# Calculated densities of states near the Fermi level for crystals that contain palladium

The rows hold 11 crystals that contain palladium. Their densities of states near the Fermi level are calculated values, obtained with LDA in FLEUR. Before these calculations, each structure was relaxed with PBEsol. The mean atomic mass is not a calculated result. It follows from the formula.

```
crystal	mean atomic mass (u)	DOS within 0.2 eV of the Fermi level (states/eV per atom)
Mn3PdN (Pm-3m)	57.0	1.4
PdPt3 (Cmmm)	172.9	1.8
PdIrGe (P6_3/mmc)	123.8	0.6
LaPdSn (P-62m)	121.3	0.3
CaPd2Si2 (I4/mmm)	61.8	0.5
LiPd2Ge (Heusler)	73.1	0.4
Ni6PdPt (P4/mmm)	81.7	1.7
MnNiPdPt (Pmmm)	103.8	1.1
Zn3Pd (P-6m2)	75.6	0.3
Nd2PdO4 (I4/mmm)	65.6	2.8
Zr3Al3PdRh2 (P-62m)	74.1	0.5
```

No clear link between density of states near the Fermi level and mean atomic mass appears here.